Using CP2K with PBE, we calculated the density and mean nearest-neighbour distance of 10 crystals that contain tin. The table summarises these values. We should keep in mind that the mean atomic mass comes from the formula alone, not from the calculations.

```
crystal            density (g/cm³)  mean nearest-neighbour distance (Å)  mean atomic mass (u)
KTiSn2O6 (Amm2)                3.4                               2.0330                    42
Li2MgGe2Sn (R3m)               3.8                               2.7066                    50
LiSn2As2 (R-3m)                5.3                               2.7651                    79
NaScSn2O6 (C2/m)               4.5                               2.0484                    40
CsSnI2Cl (P4/mmm)              3.9                               3.2441                   108
Zn4SnS6 (Cc)                   3.8                               2.3863                    52
SnPb3Te4 (Pm-3m)               7.4                               3.2733                   156
Nb3Ge4Sn (Pmm2)                6.8                               2.6741                    86
TiSnSe4 (Imma)                 5.1                               2.6213                    80
Cs4SnPI3 (P-6m2)               3.2                               3.5375                   118
```

There is a general tendency for the mean nearest-neighbour distance to be larger in crystals whose mean atomic mass is higher. Compare Nb3Ge4Sn with LiSn2As2. Although the mean atomic mass of Nb3Ge4Sn (86 u) is higher than that of LiSn2As2 (79 u), the mean nearest-neighbour distance of Nb3Ge4Sn (2.6741 Å) is smaller than that of LiSn2As2 (2.7651 Å). One known feature of PBE is that its volumes are usually slightly larger than measured. The densities are therefore slightly too low.